### Calculated band gap and effective hole mass for crystals that contain aluminium

The table below lists the band gap and effective hole mass of 7 crystals that contain aluminium, which I calculated with TASK in GPAW. The crystal structures were relaxed beforehand with r2SCAN. Mean atomic masses are taken from the formulas, not from the calculations.

| crystal | structure | band gap (eV) | mean atomic mass (u) | hole mass (mₑ) |
|---|---|---|---|---|
| AlSbAs2 | P3m1 | 0.33 | 74.6 | 0.26 |
| SrAl2As2 | P6_3/mmc | 0.94 | 58.3 | 0.24 |
| AlAuSe2 | I-42d | 1.31 | 95.5 | 0.48 |
| Al2SbAs | Pmn2_1 | 1.74 | 62.7 | 0.34 |
| AlP | wurtzite | 2.97 | 29.0 | 0.51 |
| AlAgSiSe4 | I-4 | 3.18 | 68.4 | 0.98 |
| NbAlSi2O8 | I-4m2 | 4.05 | 25.3 | 2.05 |

No crystal in the table exceeds NbAlSi2O8 in effective hole mass (2.05 mₑ), and none falls below SrAl2As2 (0.24 mₑ). Band gap and effective hole mass broadly move together. Most crystals with a larger band gap also have a larger effective hole mass. Not every crystal fits. Compared with AlSbAs2, SrAl2As2 has a larger band gap (0.94 eV versus 0.33 eV) but a smaller effective hole mass (0.24 mₑ versus 0.26 mₑ). Averaged over the 3 crystals that contain arsenic, the effective hole mass is 0.28 mₑ, against 1.00 mₑ for the rest.